This table covers 12 crystals of four elements. Listed are bulk modulus, Young's modulus and density, calculated at the PET-OMat-S level with UPET 0.3.1.

<table>
<tr><th>crystal</th><th>bulk modulus (GPa)</th><th>Young's modulus (GPa)</th><th>density (g/cm³)</th></tr>
<tr><td>CuAuSnBi (P3m1)</td><td>70</td><td>42.9</td><td>10.7</td></tr>
<tr><td>Li2MgSiS4 (Pmn2_1)</td><td>41</td><td>46.5</td><td>2.0</td></tr>
<tr><td>MnInNiAu (P-43m)</td><td>108</td><td>50.0</td><td>10.9</td></tr>
<tr><td>BeCu2GeTe4 (I-4)</td><td>51</td><td>65.1</td><td>5.7</td></tr>
<tr><td>Al5GaSb3P3 (Cm)</td><td>58</td><td>79.8</td><td>3.6</td></tr>
<tr><td>GaCuSeS (Cc)</td><td>67</td><td>80.4</td><td>4.9</td></tr>
<tr><td>AlGaIn2P4 (P3m1)</td><td>67</td><td>93.9</td><td>4.0</td></tr>
<tr><td>Nb8Ni2SiSb (P422)</td><td>172</td><td>188.6</td><td>8.2</td></tr>
<tr><td>FeCo3Ni3Ru (Pmm2)</td><td>175</td><td>230.7</td><td>9.3</td></tr>
<tr><td>Nb3Co6CuW3 (Cm)</td><td>219</td><td>267.0</td><td>11.9</td></tr>
<tr><td>TiWMoC2 (R3m)</td><td>232</td><td>301.5</td><td>9.9</td></tr>
<tr><td>Hf3Nb2Mo3N8 (Pm)</td><td>267</td><td>371.2</td><td>10.5</td></tr>
</table>

The highest density in the table belongs to Nb3Co6CuW3 at 11.9 g/cm³, the lowest to Li2MgSiS4 at 2.0 g/cm³. Density generally follows bulk modulus: crystals whose bulk modulus is higher mostly have a higher density. Compare FeCo3Ni3Ru and CuAuSnBi: FeCo3Ni3Ru has the higher bulk modulus (175 GPa, 70 GPa), yet its density of 9.3 g/cm³ is lower than that of CuAuSnBi, 10.7 g/cm³. The same deviation appears for TiWMoC2 and MnInNiAu. With 232 GPa against 108 GPa, the bulk modulus of TiWMoC2 is higher. Its density, 9.9 g/cm³, is nevertheless lower than that of MnInNiAu, 10.9 g/cm³. Averaged over the 3 crystals that contain gallium, density is 4.2 g/cm³. Over the other crystals it is 8.8 g/cm³.

The calculations do not establish that all listed crystals can be made. Some exist only on paper.